Here are 10 crystals of space group Imm2 with their formation energy, effective electron mass and minimum direct gap. The values come from PBEsol calculations run in VASP.

```
crystal      formation energy (eV/atom)  electron mass (mₑ)  minimum direct gap (eV)
Al2GaIn2As5                       -0.31                0.04                      0.5
Ga5AsP3N                          -0.29                0.07                      0.5
MgCd2S3                           -0.88                0.18                      1.7
Mg2CdSe2S                         -1.04                0.18                      2.0
Hg2PbTe2Se                        -0.14                0.19                      0.5
GaInCu2O4                         -1.27                0.46                      0.6
Be2HgSeS2                         -0.68                0.47                      1.1
Mg3Pb5O8                          -1.57                0.57                      2.2
Mg3Pb2SeS4                        -0.91                1.05                      1.3
ZrAl2PbO6                         -2.71                1.05                      3.1
```

The highest formation energy here belongs to Hg2PbTe2Se, at -0.14 eV/atom. The lowest formation energy belongs to ZrAl2PbO6, at -2.71 eV/atom. Crystals with a higher formation energy mostly have a smaller minimum direct gap, though not in every case. MgCd2S3 and GaInCu2O4 go against it. The formation energy of MgCd2S3 is higher than that of GaInCu2O4 (-0.88 eV/atom and -1.27 eV/atom), but the minimum direct gap of MgCd2S3 is larger: 1.7 eV compared with 0.6 eV. For the 3 crystals that contain oxygen, the mean formation energy is -1.85 eV/atom. For all the others it is -0.61 eV/atom.